Calculations with rigid-ion Morse in LAMMPS 22 Jul 2025 were carried out for 10 crystals that contain titanium. The table gives the resulting volume per atom and density. The mean atomic mass is not a product of the calculations. It is fixed by the chemical formula.

```
crystal              volume per atom (Å³)  density (g/cm³)  mean atomic mass (u)
TiSiO4 (I4_1md)                       9.4             4.11                  23.3
Li4ZrTiO6 (C2)                        9.5             3.84                  21.9
MgTiO3 (Pnma)                        10.1             3.96                  24.0
TiCoO3 (R-3)                         10.6             4.85                  31.0
Zr2TiGeO8 (I-4)                      10.7             5.55                  35.9
ZrTiO4 (I4_1md)                      11.7             4.80                  33.8
ZrTi2GeO8 (Cm)                       11.9             4.50                  32.3
Mg2ZrTiO6 (Fm-3m)                    12.5             3.78                  28.4
SrCaZrTiO6 (P4_2/m)                  12.7             4.75                  36.3
TiSiSn2O8 (P3m1)                     24.2             2.52                  36.8
```

There is a general tendency for the mean atomic mass to be higher in crystals whose volume per atom is larger. Comparing Mg2ZrTiO6 with Zr2TiGeO8 gives a counterexample. The volume per atom is larger for Mg2ZrTiO6 (12.5 Å³ against 10.7 Å³), while the mean atomic mass is lower (28.4 u against 35.9 u). A similar volume per atom does not imply a similar mean atomic mass: Mg2ZrTiO6 (12.5 Å³) and SrCaZrTiO6 (12.7 Å³) have values of the mean atomic mass of 28.4 u and 36.3 u.